Table of band gap, electron affinity and ionisation energy for films that contain sulfur

This log entry collects the band gap, electron affinity and ionisation energy of 8 films that contain sulfur, calculated at the PBEsol level in SIESTA. No relaxation was part of these runs. The structures had already been relaxed with PBE.

| crystal | crystal structure | film | band gap (eV) | electron affinity (eV) | ionisation energy (eV) |
|---|---|---|---|---|---|
| RbLuSO(11-20) | R3m | 7.4 Å | 2.47 | 1.5 | 3.963 |
| In2TeS(100) | Pmn2_1 | 8.5 Å | 1.11 | 4.1 | 5.223 |
| KLi2PS4(100) | I-42m | 9.8 Å | 2.56 | 3.1 | 5.630 |
| ZrTiS4(010) | P2_1/m | 5.6 Å | 0.54 | 5.4 | 5.965 |
| Ga2S3(010) | Cc | 13.1 Å | 1.72 | 4.3 | 6.009 |
| CdS(11-20) | wurtzite | 6.3 Å | 2.16 | 4.0 | 6.130 |
| Mg2SeS(11-20) | P3m1 | 8.3 Å | 3.04 | 3.2 | 6.189 |
| CdSnS3(11-20) | R-3 | 6.6 Å | 1.53 | 4.7 | 6.274 |

Sorting by electron affinity roughly reverses the order by band gap, with a larger electron affinity usually meaning a smaller band gap. Compared with RbLuSO(11-20), Mg2SeS(11-20) has a larger electron affinity, 3.2 eV against 1.5 eV, and nevertheless a larger band gap, 3.04 eV against 2.47 eV. Of all entries, ZrTiS4(010) comes out with the largest electron affinity (5.4 eV) and RbLuSO(11-20) with the smallest electron affinity (1.5 eV).